This table contains calculated band gaps for 7 crystals that contain tin. Method: TASK. Program: VASP 6.6.1. The calculations used structures previously relaxed with PBEsol. Mean atomic masses are taken from the formulas, not from the calculations.

| crystal | mean atomic mass (u) | band gap (eV) |
|---|---|---|
| Be2GeSnP4 (I-4) | 41.7 | 1.3 |
| ZnBeGeSnP4 (I-4) | 48.7 | 1.4 |
| SrSnO3 (R-3c) | 50.9 | 3.3 |
| Fe6SiGeSn (P-6) | 61.6 | 0.0 |
| Fe6SiSn2 (P-62m) | 66.7 | 0.0 |
| Sn2PbS3 (P-3m1) | 90.1 | 0.2 |
| ZnSn4Te4Se (R3m) | 113.0 | 0.0 |

The table shows a tendency for the band gap to be smaller in crystals whose mean atomic mass is higher. An exception is SrSnO3: its mean atomic mass is higher than that of Be2GeSnP4 (50.9 u against 41.7 u), but its band gap is larger (3.3 eV against 1.3 eV).